### Calculated elastic constant C13 and mean nearest-neighbour distance of crystals of space group P3m1 that contain platinum

The table below lists elastic constant C13 and mean nearest-neighbour distance for 7 crystals of space group P3m1 that contain platinum. All values were calculated with PET-OMat-S in UPET.

```
crystal,C13 (GPa),mean nearest-neighbour distance (Å)
Cu3AgPt2,104.1,2.622
CoCuPt,109.5,2.562
AlCuPt,108.8,2.562
Al6Pt3Ir,103.0,2.525
Al4Pt2Ru2Mo,129.4,2.504
NiPtGe,116.3,2.427
Co2Pt2SiGe,125.5,2.384
```

In this set, the mean nearest-neighbour distance spans 2.384 Å (Co2Pt2SiGe) to 2.622 Å (Cu3AgPt2). The elastic constant C13 and the mean nearest-neighbour distance broadly move in opposite directions: where the elastic constant C13 is higher, the mean nearest-neighbour distance is mostly smaller. For CoCuPt and Al6Pt3Ir the pattern is reversed: CoCuPt leads in elastic constant C13 (109.5 GPa against 103.0 GPa), yet its mean nearest-neighbour distance is larger (2.562 Å against 2.525 Å).